### Table of elastic constant C12, shear modulus and elastic constant C11 for crystals of four elements

For 15 crystals of four elements, the elastic constant C12, shear modulus and elastic constant C11 were calculated with MACE-MPA-0 using MACE and are given below. These calculations do not show whether all of these crystals can be made, and some exist only on paper.

| crystal | C12 (GPa) | shear modulus (GPa) | C11 (GPa) |
|---|---|---|---|
| EuPdRuAs2 (P4/nmm) | 84.7 | 40 | 146 |
| Ta2VMoC2 (P3m1) | 180.0 | 117 | 492 |
| Ta3Ru3SiGe2 (P-6) | 196.8 | 69 | 320 |
| ZnGeSn2O6 (R3) | 136.2 | 47 | 211 |
| MnNi9PtRu (P4mm) | 164.5 | 94 | 289 |
| ScGa3Cu4O8 (P-3m1) | 67.9 | 44 | 174 |
| NaLi4Ag3S4 (P-43m) | 32.4 | 16 | 68 |
| Hf8B3NO4 (R-3m) | 114.2 | 84 | 280 |
| Ni6Pt2Si3Ge (P3m1) | 219.6 | 23 | 255 |
| Al8Sb4AsP3 (R3m) | 45.4 | 29 | 110 |
| MnFe2PtGe2 (P3m1) | 89.1 | 24 | 161 |
| Al4As2PN (R3m) | 68.7 | 27 | 105 |
| GaCu2BS4 (I-42m) | 76.4 | 35 | 116 |
| Sn8Sb4BrCl3 (R-3m) | 27.5 | 9 | 48 |
| HfTi2CN2 (P-3m1) | 138.4 | 177 | 504 |

Crystals with a higher elastic constant C11 mostly have a higher shear modulus as well. Ni6Pt2Si3Ge does not follow this tendency: its elastic constant C11 is higher than that of EuPdRuAs2 (255 GPa compared with 146 GPa), yet its shear modulus is lower (23 GPa compared with 40 GPa). The same holds for MnFe2PtGe2 relative to Al8Sb4AsP3: the elastic constant C11 is higher for MnFe2PtGe2 (161 GPa vs. 110 GPa), whereas the shear modulus is lower (24 GPa vs. 29 GPa). The highest shear modulus belongs to HfTi2CN2 (177 GPa). The lowest belongs to Sn8Sb4BrCl3 (9 GPa). Of the crystals in the table, 3 contain nitrogen. Their mean shear modulus is 96 GPa, while the others average 46 GPa.